**Calculated work function, density of states near the Fermi level and surface energy of films that contain gold**

Here we have 7 films that contain gold. For each one the table gives the work function, density of states near the Fermi level and surface energy. These are calculated values, from PBEsol runs in GPAW.

```
crystal         crystal structure    film  work function (eV)  DOS within 0.2 eV of the Fermi level (states/eV per atom)  surface energy (J/m²)
CdAuSn2(10-10)              P-3m1   7.8 Å                4.26                                                      0.382                   0.59
InAu2Sb(100)                 Pmmn   8.8 Å                4.48                                                      0.334                   0.76
AgAu2Sn(11-20)              P-6m2   4.2 Å                4.48                                                      0.440                   0.78
AuSe(010)                    C2/m   7.5 Å                5.02                                                      0.297                   0.85
AgAu2(010)                   Immm   6.1 Å                4.98                                                      0.297                   1.17
Ag2Au3(001)                  Immm  21.5 Å                4.31                                                      0.271                   1.19
BeAu(001)                   P2_13   9.3 Å                4.83                                                      0.263                   1.33
```

The surface energy and the density of states near the Fermi level tend to move in opposite directions in this table. A crystal with a higher surface energy will most often have a lower density of states near the Fermi level. A few may break the pattern. The trend does not hold for every pair. Compare AgAu2Sn(11-20) with CdAuSn2(10-10). The surface energy of AgAu2Sn(11-20) is 0.78 J/m², that of CdAuSn2(10-10) is 0.59 J/m². But the density of states near the Fermi level of AgAu2Sn(11-20) is higher, at 0.440 states/eV per atom against 0.382 states/eV per atom.